**Results for crystals that contain niobium: formation energy, mean nearest-neighbour distance and minimum direct gap**

Calculations with HSE06 in the unnamed plane-wave code yield the formation energy, mean nearest-neighbour distance and minimum direct gap for 6 crystals that contain niobium. These values make up the table. The mean atomic mass in the table comes from the chemical formula, not from the calculations.

\begin{tabular}{lrrrr}
\hline
crystal & formation energy (eV/atom) & mean atomic mass (u) & mean nearest-neighbour distance (Å) & minimum direct gap (eV) \\
\hline
TaNbAg2O6 (R3) & -2.013 & 58.56 & 2.02 & 3.6 \\
Ba2NbGaO6 (P4/mmm) & -2.718 & 53.33 & 2.13 & 2.6 \\
K2TaNbO6 (R3m) & -2.665 & 44.80 & 2.08 & 3.7 \\
Na2TaNbO6 (R3) & -2.659 & 41.58 & 2.00 & 4.3 \\
Li2TaNbO6 (R3) & -2.729 & 38.37 & 1.92 & 5.2 \\
TaNbH2O6 (R3) & -1.964 & 37.19 & 1.54 & 4.4 \\
\hline
\end{tabular}

The minimum direct gap mostly falls as the mean atomic mass rises. The tendency does not hold for TaNbAg2O6 and Ba2NbGaO6. Although the mean atomic mass is higher for TaNbAg2O6, at 58.56 u compared with 53.33 u, its minimum direct gap of 3.6 eV is larger than the 2.6 eV of Ba2NbGaO6. The minimum direct gap ranges from 2.6 eV for Ba2NbGaO6 to 5.2 eV for Li2TaNbO6.